Calculated gap between filled and empty levels, maximum atomic spin moment and distance to the site's neighbours for point defects in crystals that contain fluorine

This table holds calculated gap between filled and empty levels, maximum atomic spin moment and distance to the site's neighbours for 16 point defects in crystals that contain fluorine. The method was r2SCAN, run in VASP 6.6.1.

| crystal | crystal structure | defect | gap between filled and empty levels (eV) | max. spin moment of an atom (μB) | mean distance to neighbours (Å) |
|---|---|---|---|---|---|
| Cs2MgZnF6 | Fm-3m | Li-doped, cell of 40 atoms | 0.00 | 0.06 | 2.26 |
| CaMgF4 | I4_1md | Au-doped, cell of 24 atoms | 1.21 | 0.68 | 2.27 |
| SrF2 | fluorite | Na-doped, cell of 24 atoms | 0.00 | 0.10 | 2.52 |
| SrCa3F8 | Pm-3m | 6.25% O | 1.93 | 0.73 | 2.64 |
| NaBiF4 | R-3m | Cd-doped, cell of 24 atoms | 0.00 | 0.07 | 2.38 |
| LiAsF6 | R-3 | Si-doped, cell of 32 atoms | 0.00 | 0.15 | 1.69 |
| K2PtF6 | P-3m1 | 16.7% O | 1.04 | 0.64 | 1.87 |
| AlTlF4 | P4/mmm | 12.5% O | 0.00 | 0.64 | 1.89 |
| KNaMg2F6 | P4/mmm | 8.33% O | 0.00 | 0.73 | 1.99 |
| CrF3 | R-3c | Zn-doped, cell of 32 atoms | 0.00 | 2.85 | 2.00 |
| AlF3 | R-3c | Cd-doped, cell of 32 atoms | 0.00 | 0.18 | 2.10 |
| ZrZnF6 | Fm-3m | 16.7% O | 0.00 | 0.76 | 2.02 |
| SrClF | P4/nmm | 12.5% O | 1.49 | 0.69 | 2.52 |
| Cs2SiF6 | Fm-3m | Sb-doped, cell of 36 atoms | 0.74 | 0.32 | 2.03 |
| BeF2 | P3_121 | 5.56% O | 2.32 | 0.75 | 1.61 |
| BaAlBO3F2 | P-62c | 16.7% La | 0.00 | 0.64 | 2.86 |

Do not look for a pattern between maximum atomic spin moment and distance to the site's neighbours here. The table shows none.